Log entry: minimum direct gaps of crystals of two elements

This entry collects minimum direct gaps of 6 crystals of two elements. We calculated everything with G0W0@PBE, using VASP 6.6.1. All geometries had been relaxed with r2SCAN before this step. The column for mean atomic mass is just taken from the formula, no calculation involved.

```
crystal  mean atomic mass (u)  minimum direct gap (eV)
MgO                        20                      7.3
SrO                        52                      5.1
SrS                        60                      4.5
CsF                        76                      8.6
SrSe                       83                      4.2
BaS                        85                      3.6
```

CsF comes out with the largest minimum direct gap, 8.6 eV. The smallest minimum direct gap belongs to BaS, at 3.6 eV. Minimum direct gap and mean atomic mass tend to move in opposite directions here: where the minimum direct gap is larger, the mean atomic mass is mostly lower. CsF and SrO don't fit this. The minimum direct gap of CsF is larger (8.6 eV vs. 5.1 eV), but its mean atomic mass of 76 u is higher than the 52 u of SrO. Where only one element changes down a group, the minimum direct gap goes down every time: SrO 5.1 eV, SrS 4.5 eV, SrSe 4.2 eV. Mean minimum direct gap: 4.6 eV for the 3 crystals that contain strontium, 6.5 eV for all others.